Crystals that contain mercury: density, volume per atom and formation energy

The table lists density, volume per atom and formation energy for 9 crystals that contain mercury. All values were calculated with PBEsol in VASP 6.6.1.

```
crystal      structure  density (g/cm³)  volume per atom (Å³)  formation energy (eV/atom)
Hg3Bi2           Pn-3m            10.13                 33.44                       0.229
CdHg           WC type            11.72                 22.17                       0.000
Hg3SeS2             Cm             7.73                 26.66                      −0.179
MgCdHg3Te5        Imm2             6.66                 34.30                      −0.316
Cd3Hg2Se3S2        R3m             6.36                 27.13                      −0.414
Cd3HgSe3S          R3m             6.08                 27.52                      −0.472
Mg2HgTe3          P3m1             5.18                 33.80                      −0.588
MgHgSe2           R-3m             7.26                 21.90                      −0.600
Na2HgSiO4       C222_1             4.83                 14.54                      −1.858
```

The formation energy is highest for Hg3Bi2 (0.229 eV/atom) and lowest for Na2HgSiO4 (−1.858 eV/atom). Sorted by formation energy, the crystals show a mostly rising density. A crystal with a higher formation energy usually has a higher density. Cd3Hg2Se3S2 does not follow this. Its formation energy is higher than that of MgHgSe2, −0.414 eV/atom against −0.600 eV/atom. Yet its density is lower: 6.36 g/cm³ against 7.26 g/cm³.